UPET was used with PET-MAD-S 1.6 to calculate volume per atom, Poisson's ratio, formation energy and longitudinal speed of sound. The calculations cover 11 crystals of space group P3m1. The table below gives the results.

```json
[
  {"crystal": "Mg2HgTe2S", "volume per atom (Å³)": 30.57, "Poisson's ratio": 0.3386, "formation energy (eV/atom)": -0.871, "longitudinal speed of sound (km/s)": 3.6},
  {"crystal": "Zn2CdTe2Se", "volume per atom (Å³)": 28.58, "Poisson's ratio": 0.3098, "formation energy (eV/atom)": -0.625, "longitudinal speed of sound (km/s)": 3.6},
  {"crystal": "Al5InSb4As2", "volume per atom (Å³)": 28.20, "Poisson's ratio": 0.2765, "formation energy (eV/atom)": -0.328, "longitudinal speed of sound (km/s)": 4.6},
  {"crystal": "Ge8Sn4Te8Se3S", "volume per atom (Å³)": 28.08, "Poisson's ratio": 0.2090, "formation energy (eV/atom)": -0.158, "longitudinal speed of sound (km/s)": 3.1},
  {"crystal": "K3NaAu8", "volume per atom (Å³)": 22.28, "Poisson's ratio": 0.3398, "formation energy (eV/atom)": -0.329, "longitudinal speed of sound (km/s)": 2.9},
  {"crystal": "AlGa5As2P4", "volume per atom (Å³)": 21.29, "Poisson's ratio": 0.2415, "formation energy (eV/atom)": -0.356, "longitudinal speed of sound (km/s)": 5.6},
  {"crystal": "Si3Ge", "volume per atom (Å³)": 20.77, "Poisson's ratio": 0.2380, "formation energy (eV/atom)": 0.012, "longitudinal speed of sound (km/s)": 7.0},
  {"crystal": "Ti2AlPt", "volume per atom (Å³)": 16.03, "Poisson's ratio": 0.3930, "formation energy (eV/atom)": -0.459, "longitudinal speed of sound (km/s)": 4.5},
  {"crystal": "Si9GePb2C12", "volume per atom (Å³)": 11.65, "Poisson's ratio": 0.2012, "formation energy (eV/atom)": 0.159, "longitudinal speed of sound (km/s)": 8.6},
  {"crystal": "TaV2Si3C6", "volume per atom (Å³)": 11.33, "Poisson's ratio": 0.2666, "formation energy (eV/atom)": -0.149, "longitudinal speed of sound (km/s)": 8.2},
  {"crystal": "Ti2VCN2", "volume per atom (Å³)": 9.42, "Poisson's ratio": 0.2529, "formation energy (eV/atom)": -1.495, "longitudinal speed of sound (km/s)": 9.2}
]
```

The data show an inverse tendency. A larger volume per atom generally comes with a lower longitudinal speed of sound. The tendency does not hold for every pair. For Mg2HgTe2S, the volume per atom is larger than for K3NaAu8 (30.57 Å³ and 22.28 Å³), but the longitudinal speed of sound is higher (3.6 km/s and 2.9 km/s).